The values of formation energy and effective hole mass in this table are calculated, not measured. They come from PBEsol runs in Quantum ESPRESSO 7.5 for 15 crystals that contain aluminium.

\begin{tabular}{lrrr}
\hline
crystal & structure & formation energy (eV/atom) & hole mass (mₑ) \\
\hline
AlBP2 & P3m1 & -0.203 & 0.408 \\
Al2Ga3As5 & Imm2 & -0.359 & 0.137 \\
ScAlIn2As4 & P3m1 & -0.375 & 0.188 \\
Al4Ga2As3P3 & Pm & -0.448 & 0.232 \\
Al4As3P & P-4m2 & -0.468 & 0.258 \\
Al3As2P & I-4m2 & -0.477 & 0.266 \\
Al2Ga2P3Cl3 & C2 & -0.591 & 0.537 \\
AlGa5N6 & P31m & -0.756 & 0.471 \\
Al2GaN3 & Cm & -1.196 & 0.579 \\
YAlGaN3 & P1 & -1.216 & 1.250 \\
YAlN2 & C2 & -1.402 & 0.462 \\
ScAl2N3 & Cm & -1.542 & 0.659 \\
Sc3Al2N5 & C2/m & -1.718 & 0.422 \\
TaNbAl2O8 & Imm2 & -2.912 & 1.794 \\
BaZrAl2O6 & R32 & -2.973 & 1.034 \\
\hline
\end{tabular}

The formation energy ranges from -2.973 eV/atom for BaZrAl2O6 to -0.203 eV/atom for AlBP2. The formation energy tends to fall as the effective hole mass rises. Some crystals do not follow this. Compare Al2GaN3 with Sc3Al2N5. The effective hole mass of Al2GaN3 is larger, at 0.579 mₑ versus 0.422 mₑ. Its formation energy, at -1.196 eV/atom versus -1.718 eV/atom, is higher all the same. The mean formation energy is -0.425 eV/atom for the 5 crystals that contain arsenic. It is -1.451 eV/atom for the remaining ones.